Defect formation energy and maximum shift of a host atom of 9 point defects in crystals that contain indium, from r2SCAN calculations in the unnamed plane-wave code.

\begin{tabular}{lrrrr}
\hline
crystal & crystal structure & defect & defect formation energy (eV) & max. shift of a host atom (Å) \\
\hline
ScInO3 & P6\_3/mmc & Sc-on-In antisite, cell of 30 atoms & -4.64 & 0.04 \\
In4SeS5 & C2 & Se-on-S antisite (site 3 of 3), cell of 40 atoms & 0.26 & 0.10 \\
ScAlGaInO6 & R3 & Al-on-In antisite, cell of 40 atoms & -3.15 & 0.22 \\
Mg3ZnIn2 & P-62m & H interstitial, cell of 37 atoms & 0.29 & 0.23 \\
InBP2 & P3m1 & In-on-B antisite, cell of 36 atoms & -1.29 & 0.45 \\
AlIn5Sb6 & Pmm2 & O interstitial, cell of 25 atoms & -2.24 & 0.59 \\
InAgGeSe4 & I-4 & In vacancy, cell of 34 atoms & 3.70 & 1.08 \\
GaInS2 & – & In vacancy, sheet, cell of 35 atoms & 3.12 & 1.77 \\
Al2GaIn2P5 & R3m & Al interstitial, cell of 31 atoms & 3.27 & 2.27 \\
\hline
\end{tabular}

The Al interstitial in Al2GaIn2P5 tops the table in maximum shift of a host atom with 2.27 Å, and the Sc-on-In antisite in ScInO3 comes last with 0.04 Å. Maximum shift of a host atom and defect formation energy tend to rise together in this table. For the O interstitial in AlIn5Sb6 the maximum shift of a host atom is larger than for the Se-on-S antisite in In4SeS5 (0.59 Å, 0.10 Å), but the defect formation energy is lower (-2.24 eV, 0.26 eV). 3 crystals contain gallium. Their mean maximum shift of a host atom is 1.42 Å, that of the others 0.42 Å.